Density of states near the Fermi level and maximum zone-centre phonon frequency without LO shift: results for crystals that contain niobium

For 13 crystals that contain niobium, we calculated density of states near the Fermi level and maximum zone-centre phonon frequency without LO shift with PBEsol in VASP. The results are in the table.

| crystal | structure | DOS within 0.2 eV of the Fermi level (states/eV per atom) | max. phonon at Γ, no LO shift (cm⁻¹) |
|---|---|---|---|
| NbSi3C4 | P3m1 | 0.316 | 834 |
| BaNaNb2O6 | P4/mmm | 0.174 | 746 |
| TaNb4N5 | P-6m2 | 0.100 | 622 |
| TiNbN | P3m1 | 0.320 | 571 |
| NbSiP | P4/nmm | 0.222 | 474 |
| NbAlPtRu | P4mm | 0.716 | 331 |
| NbCoRuMo | Pmmm | 1.068 | 267 |
| Nb2Mo3 | C2/m | 0.570 | 256 |
| Nb3Cu2 | I4/mmm | 0.609 | 255 |
| Nb3W | Pmma | 1.047 | 248 |
| TiNbRu6 | P4/mmm | 1.208 | 237 |
| NbIr | Pmma | 0.982 | 220 |
| NbGe3 | I4/mmm | 0.753 | 189 |

Where the maximum zone-centre phonon frequency without LO shift is higher, the density of states near the Fermi level is usually lower. NbCoRuMo is an exception. Its maximum zone-centre phonon frequency without LO shift is higher than that of NbGe3 (267 cm⁻¹ against 189 cm⁻¹), but its density of states near the Fermi level is higher (1.068 states/eV per atom against 0.753 states/eV per atom). A further case is NbSi3C4 against TaNb4N5. With 834 cm⁻¹, NbSi3C4's maximum zone-centre phonon frequency without LO shift is higher than the 622 cm⁻¹ of TaNb4N5. Even so, NbSi3C4's density of states near the Fermi level of 0.316 states/eV per atom is higher than the 0.100 states/eV per atom of TaNb4N5. The maximum zone-centre phonon frequency without LO shift is highest for NbSi3C4, with 834 cm⁻¹, and lowest for NbGe3, with 189 cm⁻¹.